# Crystals that contain cobalt compared by density of states near the Fermi level, degree of spin polarisation near the Fermi level and net spin moment per atom

We calculated the density of states near the Fermi level, degree of spin polarisation near the Fermi level and net spin moment per atom for 9 crystals that contain cobalt, using SCAN in GPAW 26.7.0, and collected the results in the table that follows. The geometries used here come from an earlier relaxation with PBE. Unlike the other columns, the mean atomic mass follows from the formula alone.

<table>
<tr><th>crystal</th><th>DOS within 0.2 eV of the Fermi level (states/eV per atom)</th><th>degree of spin polarisation (%)</th><th>net moment per atom (μB)</th><th>mean atomic mass (u)</th></tr>
<tr><td>Li2HfCoP2 (P-4m2)</td><td>0.2</td><td>94</td><td>0.17</td><td>52.21</td></tr>
<tr><td>VFeCoGe (F-43m)</td><td>0.3</td><td>90</td><td>0.50</td><td>59.59</td></tr>
<tr><td>CoPt (CsCl type)</td><td>0.7</td><td>72</td><td>1.21</td><td>127.01</td></tr>
<tr><td>AlCoCu (half-Heusler)</td><td>1.1</td><td>64</td><td>0.53</td><td>49.82</td></tr>
<tr><td>AlCoNi (P3m1)</td><td>0.8</td><td>51</td><td>0.65</td><td>48.20</td></tr>
<tr><td>Al3CoNiIr (P3m1)</td><td>0.3</td><td>44</td><td>0.26</td><td>65.13</td></tr>
<tr><td>CoRh (P4/mmm)</td><td>1.0</td><td>25</td><td>1.04</td><td>80.92</td></tr>
<tr><td>AlCoAg (P3m1)</td><td>0.4</td><td>15</td><td>0.52</td><td>64.59</td></tr>
<tr><td>AlCoCu (P3m1)</td><td>0.5</td><td>13</td><td>0.52</td><td>49.82</td></tr>
</table>

Looking across the table, a larger net spin moment per atom tends to come with a higher density of states near the Fermi level. Compare CoPt with AlCoCu (half-Heusler). The net spin moment per atom is larger for CoPt (1.21 μB against 0.53 μB), but the density of states near the Fermi level of CoPt is lower (0.7 states/eV per atom against 1.1 states/eV per atom). If you run down the column, CoPt has the largest net spin moment per atom at 1.21 μB, and Li2HfCoP2 has the smallest at 0.17 μB.

These calculations don't tell us whether all of these crystals can actually be made, and some of them exist only on paper.